**Films that contain germanium: ionisation energy, minimum direct gap and electron affinity**

The following table gives calculated values of ionisation energy, minimum direct gap and electron affinity for 10 films that contain germanium. All values were obtained with PBE in VASP 6.6.1. Prior to these calculations, all structures were relaxed with LDA.

```
crystal            crystal structure             film  ionisation energy (eV)  minimum direct gap (eV)  electron affinity (eV)
GeO2(0001)                    P3_121            9.4 Å                     8.1                     2.99                    5.09
MgGeO3(11-20)                    R-3            7.4 Å                     7.0                     2.83                    4.19
Zn2GeS4(101)                   I-42m           14.0 Å                     6.2                     2.57                    3.63
Cs2GeCl6(111)                  Fm-3m           22.8 Å                     6.5                     2.20                    4.28
SiGe2Sn(11-20)                  P3m1  8.2 Å, H-capped                     4.7                     1.51                    3.40
Si2Ge3Sn(11-20)                 P3m1  8.0 Å, H-capped                     4.5                     1.16                    3.33
Ge2SiN4(010)                  P2_1/m            7.5 Å                     5.8                     1.02                    4.82
SiGe2C(11-20)                    R3m            3.5 Å                     4.8                     0.97                    4.13
Ge2SnTe2Se(11-20)               P3m1            6.2 Å                     4.5                     0.52                    4.18
BaZrGe2(100)                  Pmn2_1            3.9 Å                     2.7                     0.18                    2.55
```

Within this set, the largest minimum direct gap belongs to GeO2(0001) (2.99 eV), while the smallest minimum direct gap is found for BaZrGe2(100) (0.18 eV). The minimum direct gap and the ionisation energy rise together in most cases, though not in every pair of crystals.

SiGe2Sn(11-20) departs from this tendency. Its minimum direct gap is larger than that of Ge2SiN4(010) (1.51 eV against 1.02 eV), yet its ionisation energy is lower (4.7 eV against 5.8 eV). The comparison of Si2Ge3Sn(11-20) with SiGe2C(11-20) likewise departs from the trend. Here Si2Ge3Sn(11-20) exhibits the larger minimum direct gap (1.16 eV versus 0.97 eV), yet its ionisation energy of 4.5 eV is lower than the 4.8 eV found for SiGe2C(11-20).